Listed here are 13 crystals that contain tin with their density, Poisson's ratio, transverse speed of sound and mean nearest-neighbour distance. All values were calculated with MACE-MPA-0 in MACE.

```
crystal	structure	density (g/cm³)	Poisson's ratio	transverse speed of sound (km/s)	mean nearest-neighbour distance (Å)
AgAuPdSn	Pmn2_1	11.989	0.413	1.206	2.9047
Ni6PtSn	P4/mmm	11.002	0.306	2.757	2.5881
Ni2AgSn	Pmm2	9.539	0.373	1.852	2.6804
Ni3Ag3Sn2	Pmm2	9.491	0.364	1.773	2.7545
Ni3CuAg2Sn2	Pm	9.482	0.369	1.811	2.6092
CuPdSn2	P3m1	8.417	0.371	1.652	2.6779
AuPdSn8	C222	8.194	0.411	1.098	2.8376
SrSn2PbO6	Fm-3m	7.503	0.253	3.242	2.2262
Mg2In2HgSn	Pm	6.720	0.421	0.970	3.1001
SiGe2SnO8	Immm	5.832	0.267	4.449	1.8747
SiGe2SnO8	Pmmn	5.824	0.254	4.616	1.8642
ZrTiSn2O6	R3m	5.465	0.404	1.916	2.0146
Si4SnC5	I-4m2	4.182	0.240	5.418	1.9335
```

Where the mean nearest-neighbour distance is larger, the transverse speed of sound is in most cases lower. One case against the tendency: AgAuPdSn, with a larger mean nearest-neighbour distance than AuPdSn8 (2.9047 Å against 2.8376 Å), has a transverse speed of sound of 1.206 km/s, which is higher than the 1.098 km/s of AuPdSn8. Among these crystals, the highest transverse speed of sound belongs to Si4SnC5, at 5.418 km/s, and the lowest to Mg2In2HgSn, at 0.970 km/s.

Calculations of this kind do not show whether all of these crystals can be made. Some of them exist only on paper.